# Table of maximum atomic spin moment and volume per atom for crystals of space group F-43m

This log entry collects the maximum atomic spin moment and volume per atom of 9 crystals of space group F-43m, calculated at the r2SCAN level in the unnamed plane-wave code.

<table>
<tr><th>crystal</th><th>max. spin moment of an atom (μB)</th><th>volume per atom (Å³)</th></tr>
<tr><td>TiNi4SiO8</td><td>1.63</td><td>9.79</td></tr>
<tr><td>MnCoAuGe</td><td>4.08</td><td>14.97</td></tr>
<tr><td>BaCaRuBO6</td><td>1.61</td><td>10.61</td></tr>
<tr><td>MnCoOsSi</td><td>3.01</td><td>12.11</td></tr>
<tr><td>TiNi4SnO8</td><td>1.64</td><td>10.68</td></tr>
<tr><td>FeCoPd2</td><td>3.30</td><td>13.64</td></tr>
<tr><td>GaFe2Co</td><td>2.78</td><td>11.74</td></tr>
<tr><td>Fe2CoSn</td><td>2.95</td><td>13.31</td></tr>
<tr><td>Fe2NiSn</td><td>3.02</td><td>13.44</td></tr>
</table>

Range of volume per atom: from 9.79 Å³ for TiNi4SiO8 up to 14.97 Å³ for MnCoAuGe. As a rule, though with exceptions, the maximum atomic spin moment is larger in crystals whose volume per atom is larger. Not every pair follows the tendency. The volume per atom of BaCaRuBO6 is larger than that of TiNi4SiO8 (10.61 Å³ versus 9.79 Å³), while its maximum atomic spin moment of 1.61 μB is smaller than the 1.63 μB of TiNi4SiO8. Mean volume per atom: 10.36 Å³ for the 3 crystals that contain oxygen, 13.20 Å³ for all others.